### Calculated change in volume per atom and distance to the site's neighbours for point defects in crystals that contain mercury

For 12 point defects in crystals that contain mercury, the change in volume per atom and distance to the site's neighbours were calculated with PBE in CP2K and collected in the table below.

| crystal | crystal structure | defect | change in volume (%) | mean distance to neighbours (Å) |
|---|---|---|---|---|
| Ga2HgS4 | I-4 | 10% Si, +1% biaxial strain in the (001) plane | 0.17 | 2.163 |
| ZnHgS2 | P3m1 | 11.1% Ga | −0.48 | 2.345 |
| CdHgS2 | Cm | 12.5% Mn, +0.8% biaxial strain in the (10-10) plane | −0.78 | 2.434 |
| HgSe | P3_221 | Zn-doped, cell of 24 atoms | −2.72 | 2.485 |
| Hg5Te3Se2 | Imm2 | 10% Al | −0.79 | 2.584 |
| ZnHg2Te3 | C2 | Au-doped, cell of 24 atoms | −2.54 | 2.684 |
| CdHg3Te4 | P-43m | Ga-doped, cell of 32 atoms | −0.38 | 2.716 |
| Zn4HgTe5 | R3m | 25% Al | 3.13 | 2.729 |
| Hg2PI | R3m | 25% Se | 1.74 | 2.782 |
| HgCdTe2 | P-4m2 | 12.5% In | 0.84 | 2.903 |
| Zn3Hg3TeSe5 | P3m1 | 20% Bi | 3.25 | 2.944 |
| HgZnTe2 | R3m | In-doped, cell of 28 atoms | 2.44 | 2.949 |

Crystals with a larger distance to the site's neighbours tended to have a larger change in volume per atom as well. Not every crystal followed this tendency. Au-doped ZnHg2Te3, with a distance to the site's neighbours of 2.684 Å, had a larger distance to the site's neighbours than Ga2HgS4 with 10% Si (2.163 Å), yet its change in volume per atom of −2.54 % was smaller than the 0.17 % of Ga2HgS4 with 10% Si. No crystal in the table exceeded Zn3Hg3TeSe5 with 20% Bi in change in volume per atom, which came to 3.25 %, and none fell below Zn-doped HgSe, at −2.72 %.